Films with (110) faces compared by density of states near the Fermi level and work function

The following table gives density of states near the Fermi level and work function for each of 8 films with (110) faces, as calculated at the PBEsol level in the unnamed code.

| crystal | crystal structure | film | DOS within 0.2 eV of the Fermi level (states/eV per atom) | work function (eV) |
|---|---|---|---|---|
| Al4Ni5Cu(110) | P4/mmm | 4.1 Å | 0.633 | 4.788 |
| Ni5Pt2W3(110) | – | 9 Å, Pt at the surface | 1.002 | 5.067 |
| Th(110) | fcc | 10.5 Å | 1.806 | 3.181 |
| LaIrP(110) | I4_1md | 8.7 Å | 0.526 | 3.519 |
| TiFe(110) | – | 8 Å, Fe at the surface | 0.948 | 4.595 |
| LaAg2(110) | Imma | 6.0 Å | 0.961 | 3.374 |
| Ni3Pd(110) | Pmmm | 6.2 Å | 1.786 | 5.189 |
| Pt(110) | fcc | 12.5 Å | 1.799 | 5.431 |

No clear connection between the density of states near the Fermi level and the work function can be seen in these data. Th(110) and Ni3Pd(110) have nearly the same density of states near the Fermi level (1.806 states/eV per atom and 1.786 states/eV per atom), but their work function differs clearly: 3.181 eV against 5.189 eV. Among these crystals, Th(110) has the highest density of states near the Fermi level (1.806 states/eV per atom), while LaIrP(110) has the lowest (0.526 states/eV per atom).